We calculated the densities of states near the Fermi level of 7 crystals of space group Cm with revPBE, using SIESTA, and list them in the following table. Mean atomic masses follow directly from the formulas and are not calculation results.

```
crystal     mean atomic mass (u)  DOS within 0.2 eV of the Fermi level (states/eV per atom)
W4MoN5                      90.1                                                        0.5
TiTaSiGe                    82.4                                                        0.5
ZrCu                        77.4                                                        1.1
ZrHfCN                      73.9                                                        0.2
Al4TeSe2S                   53.2                                                        0.0
Sr2ZnPdSi6                  51.6                                                        0.3
AlBPN                       20.7                                                        0.1
```

A higher density of states near the Fermi level mostly goes with a higher mean atomic mass, though not in every case. The trend does not hold for ZrCu and W4MoN5, among others: ZrCu has the higher density of states near the Fermi level of the two (1.1 states/eV per atom against 0.5 states/eV per atom) but a lower mean atomic mass (77.4 u against 90.1 u). Of all entries, ZrCu has the highest density of states near the Fermi level, at 1.1 states/eV per atom, and Al4TeSe2S the lowest density of states near the Fermi level, at 0.0 states/eV per atom.